Screening of crystals of four elements: densities of states near the Fermi level

Listed below are the densities of states near the Fermi level of 9 crystals of four elements, as obtained from calculations at the PBE level with FLEUR MaX-R8.1. The calculations were performed on structures that had been relaxed with PBEsol beforehand. The mean atomic mass given in the table is not a calculated quantity. It follows directly from the chemical formula.

```
crystal     structure  mean atomic mass (u)  DOS within 0.2 eV of the Fermi level (states/eV per atom)
AlGaW4C2        P-6m2                 107.0                                                       0.56
HfCr2CN2       I4/mmm                  53.8                                                       0.61
TaVCN             R3m                  64.5                                                       0.42
ZrCrCN            R3m                  42.3                                                       0.54
Lu6ZnInC2      P4/mmm                 125.4                                                       0.69
CoNi2PtSi4         Pm                  60.5                                                       0.28
Cs2AgBiSb2      P-4m2                 137.7                                                       0.19
ZrHfTi2Si4       Pmmm                  59.7                                                       0.55
Ti2TaC2N        P-3m1                  52.5                                                       0.34
```

Within this set, the mean atomic mass offers no reliable guide to the density of states near the Fermi level. Averaged over the 6 crystals that contain carbon, the density of states near the Fermi level is 0.53 states/eV per atom. The remaining crystals average 0.34 states/eV per atom. The highest density of states near the Fermi level in the table belongs to Lu6ZnInC2, with 0.69 states/eV per atom. At the other end of the range lies Cs2AgBiSb2, with 0.19 states/eV per atom. With mean atomic mass values of 60.5 u and 59.7 u, CoNi2PtSi4 and ZrHfTi2Si4 are almost indistinguishable in this respect, whereas their density of states near the Fermi level values, 0.28 states/eV per atom and 0.55 states/eV per atom, are clearly distinct.